Listed below are the calculated reflectances at 589 nm of 13 crystals of three elements. The calculations were done with HSE06+BSE in VASP 6.6.1. The geometries entering these calculations come from a prior relaxation with r2SCAN. The column with the mean atomic mass contains no calculated values. These follow from the formula of each crystal.

```
crystal                    reflectance at 589 nm (%)  mean atomic mass (u)
AlAgO2 (R-3m)                                     18                    42
Ta2ZnO6 (P4_2/mnm)                                17                    58
ZnGeO3 (R3c)                                      12                    37
Zr3HfO8 (I-42m)                                   16                    48
ScAgO2 (R-3m)                                     18                    46
ZnCN2 (R-3m)                                      14                    26
LaAlO3 (R-3c)                                     13                    43
ZnSiO3 (R3c)                                      10                    28
YCuS2 (P-4m2)                                     24                    54
SrSiO3 (cubic perovskite)                         11                    33
ZnGeO3 (R-3)                                      11                    37
ScCuS2 (P-4m2)                                    27                    43
CdCN2 (R-3m)                                      13                    38
```

The reflectance at 589 nm ranges from 10 % for ZnSiO3 to 27 % for ScCuS2. Looking down the table, one sees that the reflectance at 589 nm mostly follows the mean atomic mass: crystals with a higher mean atomic mass usually have a higher reflectance at 589 nm. The trend does not hold for Ta2ZnO6 and ScCuS2. Although Ta2ZnO6 has the higher mean atomic mass of the two (58 u against 43 u), its reflectance at 589 nm is lower than that of ScCuS2 (17 % against 27 %). ZnGeO3 (R-3) and ZnCN2 are likewise an exception, since ZnGeO3 (R-3) has the higher mean atomic mass, 37 u compared with 26 u, but a reflectance at 589 nm that is lower: 11 % compared with 14 %. Averaged over the 9 crystals that contain oxygen, the reflectance at 589 nm is 14 %. For the others, the mean is 20 %.